**Computed Poisson's ratio, elastic constant C12 and Young's modulus for crystals that contain silver**

All values in the table were calculated with AM05 using VASP. They cover the Poisson's ratio, elastic constant C12 and Young's modulus of 6 crystals that contain silver.

```
crystal     structure  Poisson's ratio  C12 (GPa)  Young's modulus (GPa)
Ca3Ag3AsP2      P-62m             0.24       38.8                    114
AlAgTe2          P3m1             0.36       40.1                     47
LiAgF2           P3m1             0.38       31.2                     35
KAg2Sb        Heusler             0.40       39.0                     27
Cs2YAgCl6       Fm-3m             0.36       20.8                     21
Cs2YAgI6        Fm-3m             0.35       14.8                     17
```

The elastic constant C12 follows the Young's modulus in most cases: a higher Young's modulus, a higher elastic constant C12. Ca3Ag3AsP2 has a higher Young's modulus than AlAgTe2, 114 GPa against 47 GPa, but a lower elastic constant C12, 38.8 GPa against 40.1 GPa. This runs against the trend. Of all entries, the elastic constant C12 is highest for AlAgTe2, at 40.1 GPa, and lowest for Cs2YAgI6, at 14.8 GPa.